The band gap and transverse speed of sound of crystals of three elements

The 8 crystals of three elements in the table below were calculated with PBEsol in VASP, and for each we give the band gap and transverse speed of sound.

```
crystal	structure	band gap (eV)	transverse speed of sound (km/s)
K2ICl	P4/mmm	4.21	1.66
CsZnCl3	cubic perovskite	1.39	2.31
YGa2N3	Immm	0.93	3.45
Hf2SN2	P-3m1	0.79	2.98
Sr3SiS	Imma	0.48	2.09
SiSn2O4	spinel	0.00	2.14
Ti3PbB	Pm-3m	0.00	3.31
Ag2AuSn	P-3m1	0.00	1.38
```

In this table, the band gap shows no clear dependence on the transverse speed of sound. Calculations with PBEsol usually give band gaps below the measured values.